Change in volume per atom, distance to the site's neighbours and maximum gap near the Fermi level in a set of aluminium-doped crystals that contain selenium

We calculated the change in volume per atom, distance to the site's neighbours and maximum gap near the Fermi level of 9 aluminium-doped crystals that contain selenium with PBEsol in VASP, and the table collects the results.

```json
[
  {"crystal": "ZnCd7Se8", "crystal structure": "P3m1", "defect": "Al-doped, cell of 48 atoms", "change in volume (%)": -0.16, "mean distance to neighbours (Å)": 2.43, "max. gap near the Fermi level (eV)": 0.3},
  {"crystal": "ZnCd2Se3", "crystal structure": "P3m1", "defect": "Al-doped, cell of 36 atoms", "change in volume (%)": 1.18, "mean distance to neighbours (Å)": 2.47, "max. gap near the Fermi level (eV)": 0.4},
  {"crystal": "Pb2TeSe", "crystal structure": "R-3m", "defect": "Al-doped, cell of 28 atoms", "change in volume (%)": -2.32, "mean distance to neighbours (Å)": 2.81, "max. gap near the Fermi level (eV)": 0.7},
  {"crystal": "ZnCdSe2", "crystal structure": "P-4m2", "defect": "Al-doped, cell of 32 atoms", "change in volume (%)": 1.41, "mean distance to neighbours (Å)": 2.44, "max. gap near the Fermi level (eV)": 0.7},
  {"crystal": "In2CdSe4", "crystal structure": "P-42m", "defect": "Al-doped, +1% biaxial strain in the (001) plane, cell of 28 atoms", "change in volume (%)": -1.27, "mean distance to neighbours (Å)": 2.43, "max. gap near the Fermi level (eV)": 0.8},
  {"crystal": "HfZnCu2Se4", "crystal structure": "I-4", "defect": "Al-doped, cell of 32 atoms", "change in volume (%)": 0.11, "mean distance to neighbours (Å)": 2.43, "max. gap near the Fermi level (eV)": 1.1},
  {"crystal": "Zn6TeSeS4", "crystal structure": "R3", "defect": "Al-doped, cell of 24 atoms", "change in volume (%)": 1.53, "mean distance to neighbours (Å)": 2.39, "max. gap near the Fermi level (eV)": 1.3},
  {"crystal": "MgZn5Se3S3", "crystal structure": "P3m1", "defect": "Al-doped, cell of 36 atoms", "change in volume (%)": 1.59, "mean distance to neighbours (Å)": 2.39, "max. gap near the Fermi level (eV)": 1.3},
  {"crystal": "Mg2Zn4Se3S3", "crystal structure": "P3m1", "defect": "Al-doped, cell of 36 atoms", "change in volume (%)": 1.26, "mean distance to neighbours (Å)": 2.35, "max. gap near the Fermi level (eV)": 1.4}
]
```

The maximum gap near the Fermi level and the distance to the site's neighbours tend to move in opposite directions: a larger maximum gap near the Fermi level usually means a smaller distance to the site's neighbours. Al-doped Pb2TeSe and Al-doped ZnCd7Se8 go against this tendency: Al-doped Pb2TeSe has the larger maximum gap near the Fermi level (0.7 eV against 0.3 eV), yet its distance to the site's neighbours, 2.81 Å, is larger than that of Al-doped ZnCd7Se8, 2.43 Å.